Crystals of three elements: transverse speed of sound and longitudinal speed of sound

This table covers 12 crystals of three elements. For each, it gives the transverse speed of sound and longitudinal speed of sound. We calculated them with PBEsol in the unnamed plane-wave code.

| crystal | structure | transverse speed of sound (km/s) | longitudinal speed of sound (km/s) |
|---|---|---|---|
| Rb2SeBr6 | Fm-3m | 1.306 | 2.35 |
| K2SeBr6 | Fm-3m | 1.387 | 2.55 |
| CuAgBr2 | P-4m2 | 1.116 | 3.11 |
| SrGa3Pt | I4mm | 1.986 | 3.85 |
| Cd3SeS2 | Imm2 | 1.808 | 3.95 |
| BaCaH4 | Pmn2_1 | 2.353 | 4.24 |
| La3YO6 | Pm | 2.418 | 5.18 |
| Al5InAs6 | Pmm2 | 3.011 | 5.39 |
| Ru8SiGe7 | R3 | 3.020 | 5.67 |
| Ir3WO8 | Immm | 2.759 | 5.95 |
| Sc3AlN4 | P-43m | 3.794 | 8.08 |
| Sc3AlN4 | Pm | 4.297 | 8.41 |

The longitudinal speed of sound tends to follow the transverse speed of sound. When the transverse speed of sound is higher, the longitudinal speed of sound is mostly higher. Rb2SeBr6 and CuAgBr2 go against this trend. Rb2SeBr6 has the higher transverse speed of sound of the two, 1.306 km/s against 1.116 km/s. Yet its longitudinal speed of sound is lower: 2.35 km/s against 3.11 km/s. The transverse speed of sound ranges from 1.116 km/s for CuAgBr2 to 4.297 km/s for Sc3AlN4 (Pm).